What follows is a table of 10 crystals that contain selenium together with their minimum optical phonon frequency, volume per atom, maximum zone-centre phonon frequency without LO shift and formation energy. The values are not measured but calculated, using PET-MAD-S 1.6 as implemented in UPET.

| crystal | structure | min. optical phonon at Γ (cm⁻¹) | volume per atom (Å³) | max. phonon at Γ, no LO shift (cm⁻¹) | formation energy (eV/atom) |
|---|---|---|---|---|---|
| Cd6TeSe2S3 | P4/mmm | -47 | 22.5 | 220.7 | -0.6157 |
| AlAgSeS | I2_12_12_1 | 13 | 22.8 | 418.9 | -0.8337 |
| Sn3Se2S | Immm | -103 | 26.5 | 162.4 | -0.4153 |
| GeSnTeSe | P4/mmm | -121 | 27.3 | 106.2 | -0.1729 |
| MgCdSe2 | P6_3mc | 32 | 27.5 | 322.9 | -1.1151 |
| Nb2Se8I | I422 | 35 | 27.9 | 293.7 | -0.6630 |
| GeSb2Te3Se | R3m | -49 | 28.5 | 161.0 | 0.0394 |
| SnPb2Se3 | Immm | -75 | 28.9 | 126.0 | -0.5932 |
| SnPb2TeSe2 | Imm2 | -86 | 30.8 | 120.5 | -0.5246 |
| MgSnTeSe | P3m1 | 51 | 33.8 | 239.2 | -0.6465 |

The highest formation energy in the table belongs to GeSb2Te3Se and the lowest to MgCdSe2, the two values being 0.0394 eV/atom and -1.1151 eV/atom. The formation energy and the maximum zone-centre phonon frequency without LO shift tend to run in opposite directions: where the formation energy is higher, the maximum zone-centre phonon frequency without LO shift is mostly lower. A departure from this tendency is seen for Sn3Se2S and SnPb2Se3. Of the two, Sn3Se2S has the higher formation energy, -0.4153 eV/atom compared with -0.5932 eV/atom, whereas its maximum zone-centre phonon frequency without LO shift, 162.4 cm⁻¹, is higher than the 126.0 cm⁻¹ of SnPb2Se3. Averaged over the 5 crystals that contain tellurium, the formation energy comes to -0.3841 eV/atom, compared with -0.7241 eV/atom for the remainder. As the table of phonon frequencies is read, it should be kept in mind that a negative number represents an imaginary frequency, which in turn means that the structure cannot be stable in this form.